This exercise uses calculated data for 6 films with (100) faces. The table gives density of states near the Fermi level, work function and surface energy, obtained with PBE in VASP.

| crystal | crystal structure | film | DOS within 0.2 eV of the Fermi level (states/eV per atom) | work function (eV) | surface energy (J/m²) |
|---|---|---|---|---|---|
| Ti6CN5(100) | C2/m | 9.0 Å | 0.42 | 3.06 | 2.555 |
| TiAg(100) | P4/nmm | 8.7 Å | 0.91 | 3.61 | 1.574 |
| GaSn(100) | I-4m2 | 16.6 Å | 0.45 | 4.09 | 0.239 |
| TiAl3(100) | I4/mmm | 9.6 Å | 0.72 | 4.33 | 1.814 |
| LuRu2Si2(100) | I4/mmm | 8.3 Å | 0.69 | 4.46 | 2.200 |
| CoAuSi2(100) | Pmn2_1 | 5.3 Å | 0.50 | 4.60 | 1.264 |

Now we compare the density of states near the Fermi level with the work function. In this table, no clear relation between them can be seen. Look at the column for the density of states near the Fermi level. Its largest entry, 0.91 states/eV per atom, is that of TiAg(100). Its smallest entry, 0.42 states/eV per atom, is that of Ti6CN5(100).